Below are ionisation energy, band gap and surface energy for 13 films that contain lead. Every value is a calculated result. The calculations used PBE and were run in GPAW 26.7.0.

| crystal | crystal structure | film | ionisation energy (eV) | band gap (eV) | surface energy (J/m²) |
|---|---|---|---|---|---|
| GePbO4(010) | Cmmm | 6.9 Å | 7.57 | 0.37 | 0.552 |
| SnPb2S3(010) | P2_1/m | 6.3 Å | 4.40 | 0.58 | 0.366 |
| PbSe(110) | rock salt | 19.8 Å | 4.47 | 0.26 | 0.352 |
| YPbPSe(110) | P4/mmm | 5.9 Å | 3.49 | 0.47 | 0.344 |
| Pb5SeS4(100) | C2/m | 12.3 Å | 4.79 | 0.98 | 0.338 |
| PbSnS2(10-10) | R-3m | 6.0 Å | 4.55 | 0.50 | 0.277 |
| Pb3SeS2(100) | C2/m | 12.9 Å | 4.60 | 1.00 | 0.243 |
| SnPb2SeS2(010) | Cm | 4.3 Å | 4.48 | 1.43 | 0.229 |
| PbCO3(001) | Pnma | 4.3 Å | 5.79 | 3.31 | 0.217 |
| PbF2(111) | fluorite | 6.9 Å | 6.58 | 4.47 | 0.168 |
| CdPbTeSe(11-20) | R3m | 6.5 Å | 4.97 | 1.62 | 0.161 |
| CsPbBr3(010) | Pnma | 7.0 Å | 6.24 | 3.11 | 0.150 |
| CdPbTeS(11-20) | R3m | 8.5 Å | 5.28 | 1.79 | 0.088 |

- The surface energy and the band gap mostly move in opposite directions. Where the surface energy is higher, the band gap is usually smaller.
- The tendency does not hold for every pair. For PbF2(111), the surface energy is higher than for CdPbTeS(11-20) (0.168 J/m² and 0.088 J/m²), but the band gap is larger (4.47 eV and 1.79 eV).
- For PbF2(111), the band gap is 4.47 eV. No other crystal in the table reaches this value. At the other end, PbSe(110) has the smallest band gap, 0.26 eV.